This table holds calculated minimum direct gaps for 8 crystals that contain tantalum. The method is WC, and the program is GPAW. Before these calculations, the structures had been relaxed with PBE. The column with the mean atomic mass needs no calculation. The formula fixes it.

\begin{tabular}{lrrr}
\hline
crystal & structure & mean atomic mass (u) & minimum direct gap (eV) \\
\hline
Ba2TaBiO6 & Fm-3m & 76.06 & 2.573 \\
TaTl3Se4 & I-43m & 138.75 & 2.151 \\
LiTaO3 & R3c & 47.18 & 3.665 \\
LaScTa2O8 & I-4 & 56.15 & 3.836 \\
TaSn2BiO6 & Fm-3m & 72.33 & 0.688 \\
RbLiTa2O6 & Amm2 & 55.03 & 2.819 \\
TaNbTl6O8 & Amm2 & 101.76 & 1.074 \\
Ta2O5 & Cmmm & 63.13 & 2.712 \\
\hline
\end{tabular}

The minimum direct gap ranges from 0.688 eV for TaSn2BiO6 up to 3.836 eV for LaScTa2O8. Crystals with a higher mean atomic mass mostly have a smaller minimum direct gap. TaSn2BiO6 and TaTl3Se4 are one counterexample. The mean atomic mass of TaTl3Se4 (138.75 u) is higher than that of TaSn2BiO6 (72.33 u), but the minimum direct gap of TaTl3Se4 (2.151 eV) is larger than that of TaSn2BiO6 (0.688 eV).